Computed minimum direct gap, mean nearest-neighbour distance and electron affinity for films that contain tin

Using the unnamed code, the minimum direct gap, mean nearest-neighbour distance and electron affinity of 12 films that contain tin were calculated with r2SCAN. The results are tabulated below.

| crystal | crystal structure | film | minimum direct gap (eV) | mean nearest-neighbour distance (Å) | electron affinity (eV) |
|---|---|---|---|---|---|
| BeSnP2(110) | – | 10 Å, P at the surface | 0.915 | 2.24 | 4.7 |
| Si3SnCl(100) | – | 13 Å, H-capped, Cl at the surface | 1.013 | 2.30 | 5.0 |
| MgSn2Pb2Se5(100) | Imm2 | 8.3 Å | 1.304 | 2.72 | 3.3 |
| CaSnO3(11-20) | R-3 | 5.5 Å | 2.901 | 2.05 | 3.4 |
| Mg2SnS3(10-10) | P-3m1 | 13.1 Å | 1.382 | 2.50 | 2.9 |
| Cs2SnCl6(111) | Fm-3m | 18.6 Å | 3.296 | 2.72 | 3.8 |
| Zn2GeSnAs4(100) | I-4 | 11.5 Å | 0.768 | 2.45 | 4.6 |
| Li2SnN2(11-20) | P-3m1 | 8.1 Å | 0.989 | 2.06 | 3.5 |
| ZnSnAsP(010) | Cc | 12.2 Å | 1.056 | 2.42 | 4.4 |
| Sr2TiSnO6(100) | I4/m | 5.6 Å | 3.719 | 2.01 | 2.0 |
| SiGeSnN4(010) | P2_1/m | 6.3 Å | 1.014 | 1.76 | 5.1 |
| Mg2SnO4(100) | Pbam | 5.2 Å | 2.715 | 1.95 | 4.3 |

Crystals with a larger minimum direct gap mostly have a smaller electron affinity. An exception is seen for Cs2SnCl6(111) and MgSn2Pb2Se5(100): Cs2SnCl6(111) has the larger minimum direct gap of the two (3.296 eV against 1.304 eV), yet its electron affinity is larger (3.8 eV against 3.3 eV). At the top of the range in minimum direct gap stands Sr2TiSnO6(100) with 3.719 eV. At the bottom stands Zn2GeSnAs4(100) with 0.768 eV. The 3 crystals that contain oxygen have a mean minimum direct gap of 3.112 eV, against 1.304 eV for the remaining crystals.